The table lists 8 point defects in crystals that contain manganese. For each, it gives the maximum atomic orbital moment and maximum atomic spin moment. All values were calculated with PBEsol+SOC in VASP. The crystal structures were relaxed beforehand with r2SCAN.

| crystal | crystal structure | defect | max. orbital moment of an atom (μB) | max. spin moment of an atom (μB) |
|---|---|---|---|---|
| Mn3WO6 | R-3 | Ta-doped, cell of 40 atoms | 0.04 | 4.342 |
| MnNiF6 | R-3 | Sn-doped, cell of 32 atoms | 0.17 | 2.783 |
| MgMnTeO6 | P312 | Mn interstitial, cell of 28 atoms | 0.02 | 2.572 |
| MnRu2Sb | Heusler | Fe-doped, cell of 32 atoms | 0.07 | 3.517 |
| Mn2O3 | Ia-3 | O vacancy, cell of 39 atoms | 0.02 | 3.862 |
| MnGa2Se4 | I-4 | 25% Ge | 0.02 | 4.119 |
| MnCN2 | R-3m | P-doped, cell of 32 atoms | 0.00 | 4.335 |
| MnB2 | P6/mmm | Cd-doped, cell of 24 atoms | 0.01 | 2.750 |

The maximum atomic spin moment and the maximum atomic orbital moment show no clear relation in this table.